Here we have 8 crystals of four elements, and for each of them the longitudinal speed of sound and effective electron mass as calculated with LDA. The calculations were run in GPAW 26.7.0.

```
crystal              longitudinal speed of sound (km/s)  electron mass (mₑ)
Na4MgZn3As4 (I-42m)                                4.26                 0.1
Mg2SiGeO6 (R3)                                     8.98                 0.4
K2Li2SeS (Imma)                                    4.68                 0.3
K2Li2TeS (Imma)                                    4.01                 0.3
Li2ZnSnS4 (I-42m)                                  4.75                 0.2
Cs2NaBiF6 (Fm-3m)                                  3.62                 1.3
BeGaAgS3 (P-1)                                     4.69                 0.2
CaAgTeF (P4/nmm)                                   4.11                 0.2
```

Between the longitudinal speed of sound and the effective electron mass there is no clear relation in this table. The largest effective electron mass in the table belongs to Cs2NaBiF6, at 1.3 mₑ, and the smallest to Na4MgZn3As4, at 0.1 mₑ. Calculations of this kind do not show whether all of these crystals can be made, and some of them exist only on paper.